### Band gap, density, formation energy and lattice parameter a computed for crystals with the zinc-blende structure

VASP was used to calculate band gap, density, formation energy and lattice parameter a at the r2SCAN+rVV10 level for 7 crystals with the zinc-blende structure, and the table reports the values obtained.

| crystal | band gap (eV) | density (g/cm³) | formation energy (eV/atom) | a (Å) |
|---|---|---|---|---|
| BeS | 3.534 | 2.4 | −1.281 | 4.8633 |
| TlI | 2.783 | 4.6 | −0.703 | 7.8052 |
| ZnS | 2.716 | 4.2 | −1.015 | 5.3684 |
| CdS | 1.504 | 4.8 | −0.810 | 5.8586 |
| PbTe | 0.640 | 5.9 | −0.190 | 7.2399 |
| GeTe | 0.000 | 4.5 | 0.309 | 6.6698 |
| HgS | 0.000 | 7.5 | −0.226 | 5.9102 |

In general, where the lattice parameter a is larger, the formation energy is higher too. The tendency does not hold for TlI compared with GeTe. Although the lattice parameter a of TlI is larger (7.8052 Å against 6.6698 Å), its formation energy, −0.703 eV/atom, is lower than the 0.309 eV/atom of GeTe. The largest lattice parameter a in the table belongs to TlI (7.8052 Å), the smallest to BeS (4.8633 Å).